Calculations with PET-OMat-S+D3(BJ), carried out in UPET, yielded the defect formation energy and maximum shift of a host atom of the 8 point defects in crystals that contain hafnium shown in the table.

| crystal | crystal structure | defect | defect formation energy (eV) | max. shift of a host atom (Å) |
|---|---|---|---|---|
| HfSn2SeS5 | P3m1 | Sn interstitial, cell of 37 atoms | 0.018 | 1.4 |
| HfTi3O8 | C222 | Ti interstitial, cell of 37 atoms | -0.687 | 0.5 |
| HfSnSeS3 | P3m1 | Sn interstitial, cell of 25 atoms | 1.093 | 0.5 |
| MgHfTa2O8 | P2 | H interstitial, cell of 25 atoms | 0.638 | 0.2 |
| ZrHf3Se8 | C2/m | Zr interstitial, cell of 25 atoms | -1.527 | 0.1 |
| HfSnSe3S | P3m1 | Hf vacancy, cell of 23 atoms | 6.994 | 0.1 |
| Hf3Se2S4 | P-3m1 | Se-on-S antisite (site 1 of 2), cell of 36 atoms | 0.551 | 0.0 |
| ZrHfSe4 | P-3m1 | Cu interstitial, cell of 25 atoms | 0.299 | 0.0 |

Within this set, the maximum shift of a host atom gives no clear indication of the defect formation energy. Crystals that contain tin, 3 in number, average 0.7 Å in maximum shift of a host atom, while the remaining crystals average 0.2 Å.